Here we report the elastic constant C33 and Young's modulus for 8 crystals that contain cadmium, all calculated with PBE+D3(BJ) using CP2K 2026.2. These results describe crystals that may or may not be made in practice, and some of them exist only on paper.

```
crystal    structure  C33 (GPa)  Young's modulus (GPa)
CdGeCl6           R3      21.94                   20.6
Cd4TeSe2S       P3m1      74.43                   29.8
Cd2TeSe          R3m      71.67                   36.8
Cd2HgSeS2       P3m1      82.35                   39.5
Cd2SeS           R3m      84.92                   40.6
CdS         wurtzite      89.43                   42.9
ZnCd2SeS2       P3m1     100.18                   46.5
Cd3TeSe2       P-3m1      92.71                   72.8
```

In most cases, a crystal whose elastic constant C33 is higher also has a higher Young's modulus. Cd4TeSe2S breaks the pattern relative to Cd2TeSe. Its elastic constant C33 is higher (74.43 GPa against 71.67 GPa), while its Young's modulus is lower (29.8 GPa against 36.8 GPa).